For 9 crystals of space group P-3m1, the table gives the minimum optical phonon frequency, heat capacity at 300 K and formation energy as obtained from PBEsol calculations carried out with VASP.

| crystal | min. optical phonon at Γ (cm⁻¹) | isobaric heat capacity at 300 K (J/(K·mol of atoms)) | formation energy (eV/atom) |
|---|---|---|---|
| La2O3 | 104 | 22.03 | −3.521 |
| Sc2GaN3 | 116 | 19.58 | −1.431 |
| Al3Ni2 | 202 | 22.39 | −0.628 |
| BaCd2P2 | 68 | 24.02 | −0.616 |
| SrCd2P2 | 72 | 23.92 | −0.608 |
| CaCd2P2 | 76 | 23.81 | −0.585 |
| Cd3TeSe2 | 43 | 25.87 | −0.386 |
| CuPdSb2 | 94 | 25.02 | −0.254 |
| TiAl | 123 | 23.64 | −0.154 |

- The highest heat capacity at 300 K in the table belongs to Cd3TeSe2 (25.87 J/(K·mol of atoms)), the lowest to Sc2GaN3 (19.58 J/(K·mol of atoms)).
- If the crystals are compared in pairs, the one with the higher minimum optical phonon frequency mostly has the lower heat capacity at 300 K.
- Al3Ni2 and Sc2GaN3 show that the rule can fail. The minimum optical phonon frequency is higher for Al3Ni2 (202 cm⁻¹) than for Sc2GaN3 (116 cm⁻¹), whereas the heat capacity at 300 K is higher for Al3Ni2 (22.39 J/(K·mol of atoms)) than for Sc2GaN3 (19.58 J/(K·mol of atoms)).